## Table of films with (010) faces that contain tellurium with minimum direct gap and ionisation energy

Below are 6 films with (010) faces that contain tellurium with their minimum direct gap and ionisation energy. All values are calculated: LAK, run in VASP 6.6.1. I relaxed all crystal structures with PBEsol before these calculations.

```json
[
  {"crystal": "Ge2BiSbTe5(010)", "crystal structure": "Cm", "film": "6.1 Å", "minimum direct gap (eV)": 0.65, "ionisation energy (eV)": 4.319},
  {"crystal": "RbHfAgTe3(010)", "crystal structure": "P2_1/m", "film": "12.5 Å", "minimum direct gap (eV)": 1.24, "ionisation energy (eV)": 4.788},
  {"crystal": "GeSnTe2(010)", "crystal structure": "Cm", "film": "4.3 Å", "minimum direct gap (eV)": 0.70, "ionisation energy (eV)": 4.270},
  {"crystal": "BiSbTe2Se(010)", "crystal structure": "Cm", "film": "4.2 Å", "minimum direct gap (eV)": 1.50, "ionisation energy (eV)": 4.929},
  {"crystal": "MgZn2CdTe4(010)", "crystal structure": "Cm", "film": "4.4 Å", "minimum direct gap (eV)": 2.75, "ionisation energy (eV)": 5.621},
  {"crystal": "Ge2Sb2Te5(010)", "crystal structure": "Cm", "film": "6.0 Å", "minimum direct gap (eV)": 0.41, "ionisation energy (eV)": 4.162}
]
```

MgZn2CdTe4(010) has the largest minimum direct gap in the table, 2.75 eV. Ge2Sb2Te5(010) has the smallest, 0.41 eV. A larger minimum direct gap tends to go with a higher ionisation energy, though not in every case. GeSnTe2(010) and Ge2BiSbTe5(010) go against this. GeSnTe2(010) has the larger minimum direct gap (0.70 eV against 0.65 eV), yet its ionisation energy is lower: 4.270 eV against 4.319 eV. I split the table: 3 crystals contain germanium, with a mean minimum direct gap of 0.59 eV. The rest have a mean of 1.83 eV.